## A worked example: band gap and electron affinity in films with (010) faces

Each row of the table is one of 11 films with (010) faces, and the columns give the band gap and electron affinity. These values were obtained by calculation with PBE in PySCF. The structures used here were relaxed beforehand with PBEsol, another method.

```
crystal	crystal structure	film	band gap (eV)	electron affinity (eV)
LaSi(010)	Pnma	4.0 Å	0.2	2.28
CsPbBr3(010)	Pnma	6.8 Å	3.5	2.38
BaPCl(010)	Cc	4.7 Å	1.3	2.41
InAlN2(010)	Pmc2_1	5.8 Å	1.3	3.95
AlIn2Sb2P(010)	Imm2	8.8 Å	0.4	4.09
CdAs(010)	Pbca	11.7 Å	0.5	4.10
In3SbP2(010)	Imm2	12.9 Å	0.5	4.13
CdHg2Te3(010)	–	14 Å, Te at the surface	0.8	4.17
Ag2Se(010)	Cmcm	11.6 Å	0.9	4.24
CdHg2Te2Se(010)	–	14 Å, Se at the surface	0.5	4.59
CdHg2Te2S(010)	–	14 Å, S at the surface	0.3	4.90
```

Scanning the electron affinity column, you will find the largest value for CdHg2Te2S(010), at 4.90 eV, and the smallest for LaSi(010), at 2.28 eV. It is worth checking whether band gap and electron affinity are related. In this table they show no clear connection. A mean electron affinity of 4.55 eV for the 3 crystals that contain mercury stands against 3.45 eV for all the others.